Below: product of resistivity and mean free path, Young's modulus, linear thermal expansion coefficient at 300 K and lattice parameter a for 6 crystals with the half-Heusler structure, as calculated with PBEsol in VASP.

```
crystal  resistivity × mean free path (×10⁻¹⁶ Ω m²)  Young's modulus (GPa)  linear thermal expansion at 300 K (×10⁻⁶/K)   a (Å)
MgCuSb                                       39.729                 102.86                                           16  6.1665
MgAuSn                                       12.086                  81.14                                           14  6.4161
TiNiSb                                       10.749                 166.82                                           10  5.8725
TaNiSi                                        9.179                 209.40                                            7  5.6107
NbRuSi                                        7.603                 151.51                                            7  5.8551
VRuSi                                         7.439                 110.58                                            6  5.6591
```

Of the crystals in the table, TaNiSi had the highest Young's modulus (209.40 GPa) and MgAuSn the lowest Young's modulus (81.14 GPa). Crystals with a higher Young's modulus mostly had a smaller lattice parameter a. Against this tendency, the lattice parameter a of TiNiSb (5.8725 Å) was larger than that of VRuSi (5.6591 Å), even though TiNiSb had the higher Young's modulus (166.82 GPa against 110.58 GPa). Averaged over the 3 crystals that contain silicon, the Young's modulus was 157.16 GPa, against 116.94 GPa for the rest.